The numbers in this table are calculated, not measured: density and mean nearest-neighbour distance for 14 crystals that contain lead, from MACE-MPA-0 runs in MACE.

```
crystal              structure  density (g/cm³)  mean nearest-neighbour distance (Å)
BaSrPb2S4O16                Pm             4.96                                1.675
PbTiO3                     R32             7.27                                2.066
HfPbO4                    Cmmm             9.07                                2.116
BaRu2PbO6               P4/mmm             8.12                                2.169
CaPb2TeO6                Fm-3m             7.60                                2.178
Sr2SnPbO6                 I4/m             6.82                                2.200
CaCd2PbO4               P4/mmm             7.13                                2.316
BaPbO3        cubic perovskite             7.91                                2.356
SiGe2Pb                   P3m1             5.87                                2.501
Zn5PbTe5Se                P3m1             5.54                                2.678
Pb5Te2SeS2                I4mm             7.51                                2.970
SnPb4S5                   R-3m             6.87                                2.982
PbS                  NiAs type             7.21                                3.024
Pb3TeSe2                  C2/m             7.85                                3.131
```

There is no obvious pattern linking mean nearest-neighbour distance to density among these crystals. Whether all of these crystals can be made is not something these calculations tell us, and some of them exist only on paper.